# Calculated surface energy and mean nearest-neighbour distance of films with (0001) faces

Using PET-MAD-S 1.6+D3(BJ) in UPET, we obtained the surface energy and mean nearest-neighbour distance of 12 films with (0001) faces. The table shows them.

\begin{tabular}{lrrrr}
\hline
crystal & crystal structure & film & surface energy (J/m²) & mean nearest-neighbour distance (Å) \\
\hline
In2S3(0001) & R-3c & 8.7 Å & 0.26 & 2.57 \\
LuF3(0001) & P-3c1 & 3.4 Å & 0.72 & 2.22 \\
Sc2O3(0001) & P-3m1 & 11.1 Å & 0.91 & 2.10 \\
Ga2O3(0001) & R-3c & 6.7 Å & 1.37 & 1.86 \\
AlGaO3(0001) & R-3 & 8.8 Å & 1.47 & 1.85 \\
MoSn2(0001) & P6\_222 & 7.4 Å & 1.47 & 2.84 \\
Rh2O3(0001) & R-3c & 6.9 Å & 1.97 & 1.96 \\
Al2O3(0001) & R-3c & 4.4 Å & 2.19 & 1.73 \\
WSi2(0001) & P6\_222 & 6.6 Å & 2.44 & 2.55 \\
Ge3N4(0001) & P6\_3/m & 4.6 Å & 2.49 & 1.78 \\
Si3N4(0001) & P6\_3/m & 7.3 Å & 3.24 & 1.67 \\
B6P(0001) & R-3m & 7.9 Å & 3.39 & 1.72 \\
\hline
\end{tabular}

Surface energy and mean nearest-neighbour distance mostly run in opposite directions. A higher surface energy usually comes with a smaller mean nearest-neighbour distance. An exception is WSi2(0001). Its surface energy of 2.44 J/m² is higher than the 1.37 J/m² of Ga2O3(0001). Its mean nearest-neighbour distance of 2.55 Å is larger than the 1.86 Å of Ga2O3(0001).